**Survey of point defects in crystals that contain oxygen with respect to density of states near the Fermi level and maximum atomic spin moment**

Calculations with LDA in CP2K 2026.2 were carried out for 6 point defects in crystals that contain oxygen. The table gives the resulting density of states near the Fermi level and maximum atomic spin moment. The atomic positions and cell parameters were fixed at the result of a preceding relaxation with r2SCAN.

| crystal | crystal structure | defect | DOS within 0.4 eV of the Fermi level (states/eV per atom) | max. spin moment of an atom (μB) |
|---|---|---|---|---|
| VPbO3 | P4mm | 4.17% N | 0.4 | 1.05 |
| CrO2 | P4_2/mnm | Al-doped, cell of 24 atoms | 0.4 | 2.14 |
| Cu4O3 | I4_1/amd | P-doped, cell of 28 atoms | 0.4 | 0.00 |
| VO2 | rutile | 25% Se | 0.6 | 1.31 |
| ScMnAsO | P4/nmm | Sc interstitial, cell of 33 atoms | 0.6 | 2.35 |
| CaNi3O4 | Pm-3n | Ni vacancy, cell of 31 atoms | 0.6 | 0.00 |

The density of states near the Fermi level and the maximum atomic spin moment do not appear to be related in any systematic way here.